This table holds calculated values, not measured ones: the densities of states near the Fermi level of 10 crystals that contain nickel, obtained with PW91 in FLEUR MaX-R8.1. The geometries were fixed in advance by a relaxation with PBEsol, and these calculations used them as they were. The mean atomic mass is given by the formula and does not depend on the calculations.

```
crystal            DOS within 0.2 eV of the Fermi level (states/eV per atom)  mean atomic mass (u)
Ni6SbTe2 (I4mm)                                                        0.699                 81.01
Fe3NiP4 (Pm)                                                           0.364                 43.77
NiSe (NiAs type)                                                       0.613                 68.83
NiSb (NiAs type)                                                       0.500                 90.23
In3NiAu2 (P3m1)                                                        0.367                132.85
Fe5Co3Ni2 (Cmmm)                                                       1.102                 57.34
Fe2Ni (I4/mmm)                                                         0.779                 56.79
CoNi6Pt (P4/mmm)                                                       1.418                 75.77
Ni2W3 (Immm)                                                           0.707                133.78
Ni3PtGe4 (P4/mmm)                                                      0.531                 82.71
```

I find the highest density of states near the Fermi level for CoNi6Pt, 1.418 states/eV per atom, and the lowest for Fe3NiP4, 0.364 states/eV per atom. Knowing the density of states near the Fermi level of a crystal in this table tells me little about its mean atomic mass. Compare Ni6SbTe2 with Ni2W3. With 0.699 states/eV per atom and 0.707 states/eV per atom, the two are almost alike in density of states near the Fermi level, yet the mean atomic mass is 81.01 u for Ni6SbTe2 and 133.78 u for Ni2W3.